### Crystals of space group Imm2, formation energies

For 9 crystals of space group Imm2 I ran PBE calculations in VASP 6.6.1 to get the formation energies. The values are in the table. The mean atomic mass is not a result of the calculations. It follows from the formula.

| crystal | formation energy (eV/atom) | mean atomic mass (u) |
|---|---|---|
| Ga3In2As5 | −0.29 | 81.34 |
| ScNb3Re2 | −0.14 | 116.02 |
| Ni3W2B5 | −0.19 | 59.78 |
| Ga2Sb3As2P3 | −0.02 | 74.75 |
| Ru3Os | −0.01 | 123.36 |
| Si2GeSnO8 | −2.03 | 31.29 |
| In5As2P3 | −0.23 | 81.69 |
| KNa2AuO2 | −0.82 | 52.34 |
| Al2InAs2N | −0.28 | 55.44 |

Where the formation energy is higher, the mean atomic mass is usually higher too. The rule is not strict. Ni3W2B5 and Ga3In2As5 do not fit the trend: formation energy −0.19 eV/atom against −0.29 eV/atom, yet mean atomic mass 59.78 u against 81.34 u, so the mean atomic mass of Ni3W2B5 is lower.